Using VASP at the PBE level, we obtain the net spin moment per atom and work function for 9 single layers that contain bromine. The table below summarizes them. All structures enter these calculations after a prior relaxation with PBEsol.

```
crystal	net moment per atom (μB)	work function (eV)
MnFeBr4	1.500	5.3
FeBr2	1.333	5.1
CrFeBr4	1.221	4.5
CdFeBr4	0.667	5.3
VBrO	0.667	5.0
CoPd5Br2	0.525	5.0
CrNiS2Br2	0.458	5.6
TiBr3	0.250	4.9
RuBr3	0.250	5.4
```

We find no clear connection between the net spin moment per atom and the work function of these crystals. The mean net spin moment per atom is 1.180 μB among the 4 crystals that contain iron and 0.430 μB among the others.